Each row of the table is one of 9 point defects in crystals that contain gallium. The columns hold distance to the site's neighbours and change in volume per atom. These were obtained from calculations with GFN1-xTB in tblite.

| crystal | crystal structure | defect | mean distance to neighbours (Å) | change in volume (%) |
|---|---|---|---|---|
| Ga2AsP | R3m | 25% Te | 2.75 | 6.44 |
| AlGa2As2P | I-4m2 | Hg-doped, cell of 30 atoms | 2.68 | 1.93 |
| Ga3InAs4 | Amm2 | Hg-doped, cell of 32 atoms | 2.63 | 0.73 |
| Al5GaAs6 | Pmm2 | Sb-doped, cell of 24 atoms | 2.61 | 1.37 |
| Ga2InAsP2 | P3m1 | Se-doped, cell of 24 atoms | 2.61 | 2.65 |
| Ga5In2P7 | R3m | 6.67% Zn | 2.51 | 0.69 |
| GaInAsP | R3m | Al-doped, cell of 28 atoms | 2.38 | -0.63 |
| Al3Ga4SbAs6 | I-4m2 | 16.7% C | 2.15 | -7.49 |
| Al5GaAs2P4 | Cm | 8.33% C | 2.10 | -2.71 |

Sorting by change in volume per atom gives a rough picture of the distance to the site's neighbours. Crystals with a larger change in volume per atom mostly also have a larger distance to the site's neighbours. Se-doped Ga2InAsP2 and Hg-doped Ga3InAs4 are an example of an exception. Although the change in volume per atom of Se-doped Ga2InAsP2 is larger, at 2.65 % against 0.73 %, its distance to the site's neighbours is smaller, at 2.61 Å against 2.63 Å.

The 4 crystals that contain aluminium have a mean change in volume per atom of -1.73 %. The other crystals have a mean change in volume per atom of 1.98 %. The change in volume per atom ranges from -7.49 % for Al3Ga4SbAs6 with 16.7% C to 6.44 % for Ga2AsP with 25% Te.